The values of density and lattice parameter a shown here for 7 crystals of space group P3m1 come from PBE+D3(BJ) calculations carried out in GPAW. The column for mean atomic mass is derived from the formula alone and is not a calculated result.

| crystal | density (g/cm³) | mean atomic mass (u) | a (Å) |
|---|---|---|---|
| BeHg2Te3 | 7.235 | 132.17 | 4.3774 |
| TiSn2Se4S2 | 5.353 | 73.92 | 3.6707 |
| CeSO | 5.364 | 62.73 | 3.8776 |
| In3AsP2 | 5.052 | 80.22 | 4.2087 |
| Cu2SbCl | 5.378 | 71.08 | 3.9449 |
| V2WMoS8 | 5.214 | 53.18 | 3.1482 |
| BiSbS2 | 6.403 | 98.72 | 4.0487 |

A larger lattice parameter a tends to go with a higher mean atomic mass, although not in every case. This does not hold for CeSO and TiSn2Se4S2. The lattice parameter a of CeSO is larger (3.8776 Å against 3.6707 Å), but its mean atomic mass of 62.73 u is lower than the 73.92 u of TiSn2Se4S2.